The following table reports calculated band gaps for 8 crystals that contain tellurium. The calculations were made with PBE, and Elk 10.4.9 was used throughout. The crystal structures had previously been relaxed with r2SCAN, and these calculations were made on the relaxed structures. The mean atomic mass is not a result of the calculations. It follows directly from the chemical formula.

| crystal | structure | band gap (eV) | mean atomic mass (u) |
|---|---|---|---|
| Mg2TeS | P4/mmm | 1.0 | 52.07 |
| K2Te | antifluorite | 2.2 | 68.60 |
| ZrSnTeS3 | P1 | 0.8 | 72.29 |
| Sn2TeS3 | C2 | 1.5 | 76.87 |
| CdSnTeS | P4/mmm | 0.0 | 97.69 |
| Cd5HgTe3S3 | P3m1 | 0.0 | 103.47 |
| ZnSn2Te3 | P-3m1 | 0.0 | 114.27 |
| SnPbTeS | P4/mmm | 0.0 | 121.39 |

The band gap generally decreases as the mean atomic mass increases. Where the mean atomic mass is higher, the band gap is for the most part smaller. An exception is found in K2Te and Mg2TeS. The mean atomic mass of K2Te is higher (68.60 u against 52.07 u), but its band gap, at 2.2 eV, is larger than that of Mg2TeS, at 1.0 eV.